Density and lattice parameter a across crystals of space group P4/mmm that contain nitrogen

Below are 8 crystals of space group P4/mmm that contain nitrogen. The density and lattice parameter a in the table come from rSCAN calculations run in VASP. The mean atomic mass is given by the composition, so it does not come out of the calculations. The calculations do not settle whether each of these crystals can be made. Some are paper structures only.

| crystal | density (g/cm³) | mean atomic mass (u) | a (Å) |
|---|---|---|---|
| ZrHfN2 | 10.538 | 74.4 | 3.2142 |
| NbPbNO2 | 8.613 | 69.2 | 4.0210 |
| PbSbNO2 | 9.418 | 75.0 | 4.0422 |
| ScBN2 | 3.740 | 20.9 | 2.9762 |
| YAlN2 | 4.968 | 36.0 | 3.2483 |
| YScN2 | 5.130 | 40.5 | 3.3369 |
| VPbNO2 | 8.757 | 60.8 | 3.8435 |
| ScGaN2 | 5.618 | 35.7 | 3.0953 |

PbSbNO2 has the largest lattice parameter a in the table at 4.0422 Å, and ScBN2 the smallest lattice parameter a at 2.9762 Å. There is a tendency for the mean atomic mass to be higher where the lattice parameter a is larger. The trend breaks for YScN2 and ZrHfN2. Although YScN2 has the larger lattice parameter a of the two (3.3369 Å and 3.2142 Å), its mean atomic mass is lower, at 40.5 u against 74.4 u.